**Crystals of space group P-6m2: computed volumes per atom**

We calculated the volumes per atom of 11 crystals of space group P-6m2. The method was PBE, and the program was VASP 6.6.1. The results are in the table. The mean atomic mass came from the formula alone, not from the calculations.

```
crystal   mean atomic mass (u)  volume per atom (Å³)
Sr3Bi                    118.0                  53.2
ScInTeSe                  91.6                  28.9
AlIn3Sb2                 102.5                  26.6
CdCoCl4                   52.2                  24.0
Nb2WS2                    86.8                  22.4
SiGe2S                    51.4                  18.8
Al3C2                     21.0                  18.5
TiSi5                     31.4                  15.0
CoRu3                     90.5                  13.2
Si5N                      25.7                  12.4
B3C2                      11.3                   9.0
```

The volume per atom ranged from 9.0 Å³ for B3C2 to 53.2 Å³ for Sr3Bi. A larger volume per atom generally went with a higher mean atomic mass. This was a tendency, not a strict rule. The tendency failed for SiGe2S and CoRu3. SiGe2S had a larger volume per atom (18.8 Å³ against 13.2 Å³). But its mean atomic mass of 51.4 u was lower than the 90.5 u of CoRu3.